Using the unnamed code and PBE+D3(BJ), we obtained the ionisation energy, energy above the bulk, electron affinity and minimum direct gap of 7 single layers that contain arsenic, listed in the table that follows.

| crystal | ionisation energy (eV) | energy above the bulk (J/m²) | electron affinity (eV) | minimum direct gap (eV) |
|---|---|---|---|---|
| CaAsTe3 | 5.51 | 0.297 | 4.701 | 0.8 |
| As2O3 | 6.06 | 0.300 | 1.808 | 4.3 |
| AsPS3 | 5.82 | 0.333 | 3.737 | 2.3 |
| GeAsSe | 5.64 | 0.361 | 3.742 | 1.9 |
| As2Se3 | 5.14 | 0.497 | 4.361 | 0.9 |
| As2Te3 | 4.72 | 0.562 | 4.056 | 0.9 |
| As | 5.26 | 0.620 | 3.724 | 2.0 |

As has the highest energy above the bulk in the table, at 0.620 J/m², and CaAsTe3 has the lowest energy above the bulk, at 0.297 J/m². Broadly, where the energy above the bulk is higher, the ionisation energy is lower. One exception is given by AsPS3 and CaAsTe3: the energy above the bulk is higher for AsPS3 (0.333 J/m²) than for CaAsTe3 (0.297 J/m²), while the ionisation energy is higher for AsPS3 (5.82 eV) than for CaAsTe3 (5.51 eV).